### Computed formation energy, volume per atom and bulk modulus for crystals of three elements

Listed below are the formation energy, volume per atom and bulk modulus of 11 crystals of three elements. All values were calculated with PBEsol in VASP.

```
crystal   structure  formation energy (eV/atom)  volume per atom (Å³)  bulk modulus (GPa)
NaNbO3         Amm2                     -2.5933                  12.4              154.69
LiTi2N3        Cmcm                     -1.4936                  11.0              140.97
Ti2AlCu      P4/mmm                     -0.2440                  14.7              129.97
Al3P2N         P3m1                     -0.5895                  16.8              102.38
Mg2SnS3       P-3m1                     -1.0921                  19.6               72.08
Sn4SbAs3      Pm-3m                     -0.0501                  24.7               69.98
Ga4Sb3P        Pmm2                     -0.1562                  26.2               57.11
In4BiP3       I-42m                     -0.0937                  28.1               56.04
Ca3MgGe2      Pn-3m                     -0.4971                  28.1               39.26
KCdP         P4/nmm                     -0.3542                  25.0               33.20
Sr2PI          R-3m                     -1.5211                  33.4               31.69
```

The volume per atom is largest for Sr2PI (33.4 Å³) and smallest for LiTi2N3 (11.0 Å³). A higher bulk modulus mostly goes with a smaller volume per atom. Compared with KCdP, In4BiP3 has the higher bulk modulus (56.04 GPa against 33.20 GPa), yet its volume per atom is larger, at 28.1 Å³ against 25.0 Å³. The mean volume per atom is 25.9 Å³ for the 5 crystals that contain phosphorus and 18.4 Å³ for the others.